For 18 crystals of space group P-6m2, I computed the elastic constant C11 and basal-plane Drude plasma energy with the unnamed plane-wave code at the PBEsol level, and the results are collected in the following table.

| crystal | C11 (GPa) | basal-plane Drude plasma energy (eV) |
|---|---|---|
| TiAgPt2 | 270 | 7.096 |
| InCu2Sn | 122 | 8.335 |
| Zn3Pt | 180 | 6.443 |
| TiAl2Cu | 187 | 4.990 |
| Sr2NiCuP2 | 168 | 4.220 |
| W2MoN3 | 675 | 7.122 |
| InCuAu2 | 139 | 6.423 |
| BaAlSi | 120 | 3.865 |
| HfNbC2 | 429 | 4.298 |
| TiAl2Rh | 205 | 5.110 |
| Sr2NiCuAs2 | 150 | 4.028 |
| TiMo2CN2 | 636 | 3.312 |
| CuRh3 | 442 | 6.658 |
| In2Ni3Sn | 201 | 3.066 |
| Nb2MoCN2 | 571 | 3.497 |
| Mo2SbP | 271 | 4.558 |
| ZrVC2 | 265 | 2.628 |
| W2SiB | 315 | 4.404 |

The elastic constant C11 ranges from 120 GPa for BaAlSi to 675 GPa for W2MoN3. Across this set, the basal-plane Drude plasma energy gives no reliable indication of the elastic constant C11. The mean elastic constant C11 is 627 GPa for the 3 crystals that contain nitrogen and 231 GPa for the others. Not all of these crystals are necessarily possible to make, and calculations of this kind do not settle the question. Some exist only on paper.